For 10 films that contain sulfur, the electron affinity, minimum direct gap and ionisation energy were calculated with PBE in SIESTA and are given below. Before these calculations, all structures were relaxed with PBEsol.

```
crystal            crystal structure    film  electron affinity (eV)  minimum direct gap (eV)  ionisation energy (eV)
LiNbS2(10-10)               P6_3/mmc   5.8 Å                   4.335                     0.36                    4.56
Si2P2S(010)                   Cmc2_1   6.3 Å                   4.043                     0.87                    4.92
Zn3Hg2SeS4(11-20)                R3m   7.9 Å                   4.026                     1.94                    5.96
Zn3CdHgS5(11-20)                 R3m   7.8 Å                   3.861                     2.13                    5.99
Na4SnS4(001)                 P-42_1c  10.4 Å                   3.427                     2.21                    5.64
Zn5TeSe3S(010)                  Imm2   6.0 Å                   3.327                     1.84                    5.11
Zn2TeS(11-20)                    R3m   8.1 Å                   3.264                     2.20                    5.47
Zn5Te2S3(100)                     C2   4.5 Å                   3.213                     2.57                    5.72
Al6SeC3S2(10-10)                P31m  15.5 Å                   3.021                     1.50                    4.51
NaS(11-20)                  P6_3/mmc   6.7 Å                   2.587                     1.34                    3.89
```

Where the ionisation energy is higher, the minimum direct gap is usually larger too. Compare LiNbS2(10-10) and NaS(11-20): ionisation energy 4.56 eV and 3.89 eV, minimum direct gap 0.36 eV and 1.34 eV. Despite the higher ionisation energy, LiNbS2(10-10) has the smaller minimum direct gap. Si2P2S(010) and Al6SeC3S2(10-10) also depart from the trend. The ionisation energy of Si2P2S(010) is higher, 4.92 eV compared with 4.51 eV, but its minimum direct gap of 0.87 eV is smaller than the 1.50 eV of Al6SeC3S2(10-10). The 5 crystals that contain zinc have a mean minimum direct gap of 2.14 eV. For the others, the mean is 1.26 eV. LiNbS2(10-10) and Al6SeC3S2(10-10) have nearly the same ionisation energy (4.56 eV and 4.51 eV) but clearly different minimum direct gaps (0.36 eV and 1.50 eV). Zn5Te2S3(100) marks the upper end of the minimum direct gap range with 2.57 eV, and LiNbS2(10-10) the lower end with 0.36 eV.